## Silicon interstitials: defect formation energy and maximum shift of a host atom

This table holds calculated defect formation energy and maximum shift of a host atom for 13 silicon interstitials. The calculations used PET-OMat-S as implemented in UPET.

| crystal | crystal structure | defect | defect formation energy (eV) | max. shift of a host atom (Å) |
|---|---|---|---|---|
| Si2GeSn | R3m | Si interstitial, cell of 53 atoms | 2.5 | 0.119 |
| Si | P6_3/mmc | Si interstitial, cell of 37 atoms | 3.1 | 0.069 |
| MoSi4C5 | P3m1 | Si interstitial, cell of 41 atoms | 1.7 | 0.250 |
| Co3NiSi8 | Pmmm | Si interstitial, cell of 25 atoms | 2.9 | 0.234 |
| ZrSi | Pnma | Si interstitial, cell of 33 atoms | 5.8 | 0.308 |
| Y3Si2I | P-3m1 | Si interstitial, cell of 25 atoms | 0.3 | 2.343 |
| V2Co3Si4 | P-3m1 | Si interstitial, cell of 37 atoms | -1.8 | 2.307 |
| NiSi2 | fluorite | Si interstitial, cell of 25 atoms | 4.0 | 0.303 |
| BaSi6N8O | Imm2 | Si interstitial, cell of 33 atoms | 4.2 | 0.593 |
| PdPtSi2 | P2_1/m | Si interstitial, cell of 33 atoms | 3.8 | 0.367 |
| Si13C3 | Pm | Si interstitial, cell of 33 atoms | 2.6 | 0.248 |
| Si4SnC5 | P3m1 | Si interstitial, cell of 31 atoms | 5.4 | 0.305 |
| PdPtSi | half-Heusler | Si interstitial, cell of 25 atoms | 1.5 | 0.074 |

The Si interstitial in V2Co3Si4 sits at the bottom in defect formation energy with -1.8 eV. The Si interstitial in ZrSi sits at the top with 5.8 eV. No trend links the defect formation energy to the maximum shift of a host atom among the listed crystals.